**Calculated mean nearest-neighbour distance, formation energy and band gap for crystals of space group Amm2**

For 16 crystals of space group Amm2, the table reports the mean nearest-neighbour distance, formation energy and band gap, computed at the r2SCAN+D3(BJ) level in VASP.

```
crystal	mean nearest-neighbour distance (Å)	formation energy (eV/atom)	band gap (eV)
B6PN5	1.4802	-0.9046	0.5
B6AsN5	1.4876	-0.7190	0.0
B6SbN5	1.5044	-0.3592	0.0
GaB5P2N4	1.5615	-0.0648	0.0
B2PN	1.5777	-0.3019	1.2
InB5P2N4	1.5827	0.0505	0.0
AlBAsN	1.6639	-0.6458	1.6
InBAsN	1.7247	-0.1961	1.3
ScNbF8	1.9532	-3.6518	4.6
MgZn2CdO4	1.9829	-1.8115	1.2
Ga3PN2	2.0071	-0.0448	0.0
Ge7C	2.2376	0.3279	0.0
SiGe7	2.4225	0.0070	0.5
Ge7Sn	2.4728	0.0373	0.0
Ba3PbO4	2.5117	-2.5071	2.2
WMoSe4	2.5269	-0.6828	1.0
```

As a tendency, the band gap is smaller for crystals whose formation energy is higher. InBAsN and B6AsN5 run against the tendency: with a formation energy of -0.1961 eV/atom against -0.7190 eV/atom, InBAsN has the higher formation energy, whereas its band gap, 1.3 eV against 0.0 eV, is larger. Values of the formation energy lie between -3.6518 eV/atom, for ScNbF8, and 0.3279 eV/atom, for Ge7C.